Results for fluorine interstitials: maximum atomic spin moment and maximum gap near the Fermi level

The table below lists the maximum atomic spin moment and maximum gap near the Fermi level of 10 fluorine interstitials, all of which I calculated with PBEsol in VASP 6.6.1.

| crystal | crystal structure | defect | max. spin moment of an atom (μB) | max. gap near the Fermi level (eV) |
|---|---|---|---|---|
| Ge3N4 | I-43d | F interstitial, cell of 29 atoms | 0.09 | 1.654 |
| Sc3AlO6 | R3 | F interstitial, cell of 41 atoms | 0.14 | 4.063 |
| CdPtF6 | R-3 | F interstitial, cell of 33 atoms | 0.19 | 2.085 |
| Li4NF | I4_1/a | F interstitial, cell of 25 atoms | 0.21 | 2.232 |
| CsCl | CsCl type | F interstitial, cell of 33 atoms | 0.34 | 4.180 |
| Ba2CaWO6 | I4/m | F interstitial, cell of 31 atoms | 0.41 | 1.373 |
| CaF2 | fluorite | F interstitial, cell of 25 atoms | 0.42 | 7.143 |
| Si3PbO8 | C2 | F interstitial, cell of 25 atoms | 0.48 | 3.267 |
| SiO2 | P4_2/mnm | F interstitial, cell of 25 atoms | 0.51 | 3.744 |
| Rb4MoS4 | P-43m | F interstitial, cell of 37 atoms | 1.17 | 1.806 |

For these crystals, knowing the maximum atomic spin moment does not tell me much about the maximum gap near the Fermi level. Of all the crystals in the table, the F interstitial in CaF2 has the largest maximum gap near the Fermi level (7.143 eV) and the F interstitial in Ba2CaWO6 the smallest (1.373 eV).